## Band gap and lattice parameter a of crystals of space group P3m1

The following table gives calculated band gap and lattice parameter a for 15 crystals of space group P3m1. The calculations used PBE+D3(BJ) and were carried out in SIESTA 5.4.2. The mean atomic mass is listed for reference only. It is taken from the formula and was not calculated.

| crystal | band gap (eV) | mean atomic mass (u) | a (Å) |
|---|---|---|---|
| Mg2SeS | 2.868 | 39.9 | 4.120 |
| Zn3SeS2 | 1.690 | 56.5 | 3.894 |
| MgSiN2 | 1.455 | 20.1 | 3.094 |
| LuCuIN | 1.317 | 94.9 | 3.745 |
| ZnCdSe2 | 0.857 | 83.9 | 4.171 |
| GaInP2 | 0.713 | 61.6 | 4.018 |
| AlGa3In2N6 | 0.463 | 45.8 | 3.300 |
| GaAlSb2 | 0.269 | 85.1 | 4.346 |
| Ga3InTe4 | 0.244 | 104.3 | 4.152 |
| Ga3InTeSe3 | 0.000 | 86.1 | 3.935 |
| Hg2TeSe | 0.000 | 151.9 | 4.531 |
| In2CS | 0.000 | 68.4 | 3.830 |
| Cd2TeS | 0.000 | 96.1 | 4.345 |
| MgGeN2 | 0.000 | 31.2 | 3.240 |
| MgSnN2 | 0.000 | 42.8 | 3.455 |

In most rows, a higher mean atomic mass is paired with a larger lattice parameter a. Treat this as a tendency, not a rule. When LuCuIN and Mg2SeS are compared, the tendency is reversed: LuCuIN has the higher mean atomic mass, 94.9 u against 39.9 u, yet its lattice parameter a is smaller, 3.745 Å against 4.120 Å. The 5 crystals that contain nitrogen have a mean lattice parameter a of 3.367 Å. The others average 4.134 Å. Of the crystals listed, Hg2TeSe has the largest lattice parameter a (4.531 Å) and MgSiN2 has the smallest lattice parameter a (3.094 Å).